**Computed values of Poisson's ratio, maximum zone-centre phonon frequency without LO shift and lattice parameter a: crystals of space group Fmm2 that contain nitrogen**

Calculations with MACE-MPA-0 in MACE 0.3.16 gave the Poisson's ratio, maximum zone-centre phonon frequency without LO shift and lattice parameter a shown here for 6 crystals of space group Fmm2 that contain nitrogen.

```
crystal	Poisson's ratio	max. phonon at Γ, no LO shift (cm⁻¹)	a (Å)
Ta5V3N8	0.32	538.31	5.6048
Hf3Nb5N8	0.28	618.62	6.1395
TaNb7N8	0.31	596.56	5.9245
Ta2W2C3N	0.32	597.25	5.7039
Ti2W2C3N	0.32	618.66	5.5462
ZrHf6TaN8	0.27	592.98	6.2814
```

A higher Poisson's ratio mostly goes with a smaller lattice parameter a in this set.